The table below lists the densities of states near the Fermi level of 15 crystals of four elements, calculated at the r2SCAN level with GPAW. The mean atomic mass requires no calculation, as it is fixed by the chemical formula.

| crystal | structure | DOS within 0.2 eV of the Fermi level (states/eV per atom) | mean atomic mass (u) |
|---|---|---|---|
| Pd5IrSi2Ge | Amm2 | 0.35 | 94.79 |
| NiPt3Si3Ge | Pm | 0.25 | 100.10 |
| TaW2CN2 | P3m1 | 0.32 | 98.11 |
| HfSi3Ge2C2 | Pm | 0.08 | 54.00 |
| TiTaNbC3 | I4mm | 0.32 | 59.63 |
| HfVW2Si4 | Pmm2 | 0.51 | 88.68 |
| Ti2NbSi2Ge | P2/m | 0.46 | 52.91 |
| TiNbPb2O6 | R3m | 0.26 | 65.12 |
| Hf2NbSiC4 | P3m1 | 0.41 | 65.75 |
| ZnPb2TeSe2 | P-3m1 | 0.01 | 127.55 |
| Zr2WMoN4 | Cm | 0.29 | 64.78 |
| Ga2InCuTe4 | I-42m | 0.52 | 103.53 |
| ZrHf2TiN4 | P4mm | 0.35 | 69.01 |
| NbNiSi2Ge2 | C2 | 0.67 | 58.84 |
| Ti2TaNbSi4 | Pmmm | 0.40 | 60.24 |

Of all entries, NbNiSi2Ge2 shows the highest density of states near the Fermi level, 0.67 states/eV per atom, and ZnPb2TeSe2 the lowest, 0.01 states/eV per atom. The mean atomic mass does not follow the density of states near the Fermi level in any evident way across this set.

It should be kept in mind that calculations of this kind leave open whether every one of these crystals can be made, as some exist only on paper.